Using VASP with r2SCAN, we calculated the distance to the site's neighbours, change in volume per atom and density of states near the Fermi level of 8 boron-doped crystals. The results are tabulated here.

```
crystal   crystal structure                     defect  mean distance to neighbours (Å)  change in volume (%)  DOS within 0.4 eV of the Fermi level (states/eV per atom)
TiMoC2                 R-3m  B-doped, cell of 28 atoms                            2.202                  0.59                                                       0.34
Si5C                   P2/m  B-doped, cell of 24 atoms                            1.676                  0.96                                                       0.14
WSiC2                  P3m1  B-doped, cell of 32 atoms                            1.963                  1.01                                                       0.26
Hf3CN2                P-3m1  B-doped, cell of 24 atoms                            2.292                  1.73                                                       0.21
Ge2PbC3                P3m1  B-doped, cell of 24 atoms                            1.803                 -4.28                                                       0.08
TaNb2CN2               P3m1  B-doped, cell of 24 atoms                            2.251                  0.92                                                       0.43
Si3C                   C2/m  B-doped, cell of 32 atoms                            1.706                  0.24                                                       0.07
MoSi4C5                P3m1  B-doped, cell of 40 atoms                            1.758                 -1.64                                                       0.18
```

The highest density of states near the Fermi level in the table belongs to B-doped TaNb2CN2 (0.43 states/eV per atom), the lowest to B-doped Si3C (0.07 states/eV per atom). Where the distance to the site's neighbours is larger, the density of states near the Fermi level is usually higher too. An exception is B-doped Hf3CN2, whose distance to the site's neighbours of 2.292 Å exceeds that of B-doped TiMoC2 (2.202 Å), yet whose density of states near the Fermi level (0.21 states/eV per atom) is lower than that of B-doped TiMoC2 (0.34 states/eV per atom).